Crystals of space group P4mm: mean nearest-neighbour distance, density of states near the Fermi level and density

For 10 crystals of space group P4mm, mean nearest-neighbour distance, density of states near the Fermi level and density were computed. The method was r2SCAN, and the program was VASP 6.6.1. The table shows the results. The mean atomic mass is not a calculated result. It follows from the formula. Whether all these crystals can be made is not shown by this kind of calculation. Some are known only on paper.

```
crystal     mean atomic mass (u)  mean nearest-neighbour distance (Å)  DOS within 0.2 eV of the Fermi level (states/eV per atom)  density (g/cm³)
LiTiO3                      20.6                                 1.92                                                       0.48             2.96
KTiO3                       27.0                                 2.02                                                       0.50             3.01
TiNbCN                      41.7                                 2.16                                                       0.40             6.61
Al5Ni3CuRu                  47.6                                 2.51                                                       0.30             6.41
WMoS6                       59.0                                 2.21                                                       0.22             3.26
Ba2VSbN4                    62.9                                 2.17                                                       0.25             6.14
TiTaCoRu                    97.2                                 2.65                                                       0.49            11.06
Zn2PbSbP                    98.1                                 2.70                                                       0.33             6.40
TiCuRuW                     99.1                                 2.59                                                       0.40            11.51
VIrRuGe                    104.2                                 2.59                                                       0.77            12.58
```

VIrRuGe has the highest density in the table, 12.58 g/cm³. The lowest density belongs to LiTiO3, with 2.96 g/cm³. Where the density is higher, the mean atomic mass is mostly higher too.

Compare TiNbCN and Ba2VSbN4. For TiNbCN, the density is 6.61 g/cm³, for Ba2VSbN4 it is 6.14 g/cm³. So the density of TiNbCN is higher. But the mean atomic mass of TiNbCN, 41.7 u, is lower than that of Ba2VSbN4, 62.9 u. Ba2VSbN4 is less dense than TiNbCN although its atoms are heavier. They take up more room (17.009 Å³ per atom against 10.471 Å³). That is the whole reason, since density is mean atomic mass over volume per atom. Compare Al5Ni3CuRu and Zn2PbSbP. The density is 6.41 g/cm³ and 6.40 g/cm³, nearly equal. The mean atomic mass is 47.6 u and 98.1 u, clearly different.